Crystals of the Cu3Au type: elastic constant C44, Debye temperature and lattice parameter a

Calculations with rev-vdW-DF2 in CP2K 2026.2 gave the elastic constant C44, Debye temperature and lattice parameter a of 14 crystals of the Cu3Au type, which are listed here.

| crystal | C44 (GPa) | elastic Debye temperature (K) | a (Å) |
|---|---|---|---|
| LaPb3 | 25.0 | 143.0 | 5.005 |
| LuIn3 | 27.0 | 190.3 | 4.580 |
| LaSn3 | 31.4 | 196.2 | 4.876 |
| LaIn3 | 30.6 | 217.1 | 4.783 |
| Ag3Pt | 56.7 | 225.8 | 4.079 |
| Pd3Pb | 56.7 | 246.5 | 4.114 |
| LuGa3 | 39.4 | 264.1 | 4.186 |
| TaPd3 | 55.8 | 277.3 | 3.950 |
| InIr3 | 130.4 | 294.6 | 3.974 |
| Pd3Sn | 67.3 | 295.3 | 4.051 |
| LuPd3 | 84.8 | 302.2 | 4.054 |
| Cu3Pt | 85.2 | 304.0 | 3.727 |
| ZrPd3 | 100.7 | 373.1 | 4.006 |
| LuAl3 | 65.2 | 415.0 | 4.172 |

The largest lattice parameter a in the table belongs to LaPb3, at 5.005 Å. The smallest lattice parameter a belongs to Cu3Pt, at 3.727 Å. Across the table, the elastic constant C44 generally falls as the lattice parameter a rises.

LuPd3 and TaPd3 run against this tendency: LuPd3 has the larger lattice parameter a (4.054 Å against 3.950 Å), yet its elastic constant C44 is higher (84.8 GPa against 55.8 GPa). TaPd3 and InIr3 have nearly the same lattice parameter a (3.950 Å and 3.974 Å), but their elastic constant C44 differs clearly: 55.8 GPa against 130.4 GPa.